## Results for films that contain antimony: mean nearest-neighbour distance, minimum direct gap and ionisation energy

Using LDA in SIESTA, we calculate the mean nearest-neighbour distance, minimum direct gap and ionisation energy for each of 7 films that contain antimony. The table shows the values.

<table>
<tr><th>crystal</th><th>crystal structure</th><th>film</th><th>mean nearest-neighbour distance (Å)</th><th>minimum direct gap (eV)</th><th>ionisation energy (eV)</th></tr>
<tr><td>Al2Ga2In2Sb3As3(100)</td><td>–</td><td>8 Å, Sb at the surface</td><td>2.5115</td><td>0.52</td><td>4.5</td></tr>
<tr><td>K5Ba2Sb3(100)</td><td>I4/mmm</td><td>11.6 Å</td><td>3.4079</td><td>0.53</td><td>2.0</td></tr>
<tr><td>BaCd2Sb2(10-11)</td><td>–</td><td>7 Å, Ba at the surface</td><td>2.9133</td><td>0.88</td><td>4.0</td></tr>
<tr><td>Al2Ga4Sb3As3(11-20)</td><td>–</td><td>8 Å, Sb at the surface</td><td>2.4666</td><td>1.05</td><td>4.6</td></tr>
<tr><td>InSb(11-20)</td><td>wurtzite</td><td>6.9 Å</td><td>2.8006</td><td>1.07</td><td>5.0</td></tr>
<tr><td>GaInBiSb(11-20)</td><td>R3m</td><td>4.5 Å</td><td>2.6859</td><td>1.26</td><td>4.7</td></tr>
<tr><td>GaInSb2(11-20)</td><td>P3m1</td><td>4.4 Å</td><td>2.6394</td><td>1.28</td><td>5.1</td></tr>
</table>

Crystals with a higher ionisation energy mostly have a larger minimum direct gap as well. The tendency does not hold for Al2Ga2In2Sb3As3(100) and K5Ba2Sb3(100). Although Al2Ga2In2Sb3As3(100) has the higher ionisation energy of the two, 4.5 eV against 2.0 eV, its minimum direct gap of 0.52 eV is smaller than the 0.53 eV of K5Ba2Sb3(100). The minimum direct gap is largest for GaInSb2(11-20), at 1.28 eV, and smallest for Al2Ga2In2Sb3As3(100), at 0.52 eV.